Each of the 8 films that contain titanium below appears with its electron affinity, band gap, surface energy and ionisation energy, computed with LDA in VASP 6.6.1.

| crystal | crystal structure | film | electron affinity (eV) | band gap (eV) | surface energy (J/m²) | ionisation energy (eV) |
|---|---|---|---|---|---|---|
| TiSiO4(010) | Cmmm | 15.6 Å | 7.0 | 0.8 | 1.4 | 7.82 |
| TiBrCl(101) | P4/nmm | 10.8 Å | 4.0 | 0.3 | 0.2 | 4.30 |
| ZrTiO4(100) | P2_1 | 9.7 Å | 5.1 | 2.5 | 1.6 | 7.55 |
| Sc2TiSiO7(010) | Cm | 12.9 Å | 2.8 | 3.8 | 1.5 | 6.57 |
| Sr2HfTiO6(100) | I4/m | 5.5 Å | 2.1 | 3.6 | 1.3 | 5.68 |
| TiSnO4(100) | I-4m2 | 7.6 Å | 4.6 | 2.8 | 0.9 | 7.40 |
| TiZnMoO6(010) | Cm | 5.5 Å | 5.3 | 2.1 | 0.8 | 7.46 |
| TiO2(110) | P4_2/mnm | 16.1 Å | 6.0 | 1.6 | 0.9 | 7.63 |

In general, a larger electron affinity goes with a higher ionisation energy in this table, though not in every case. For TiBrCl(101) and Sc2TiSiO7(010), the tendency is reversed. Although TiBrCl(101) has the larger electron affinity (4.0 eV against 2.8 eV), its ionisation energy of 4.30 eV is lower than that of Sc2TiSiO7(010), 6.57 eV.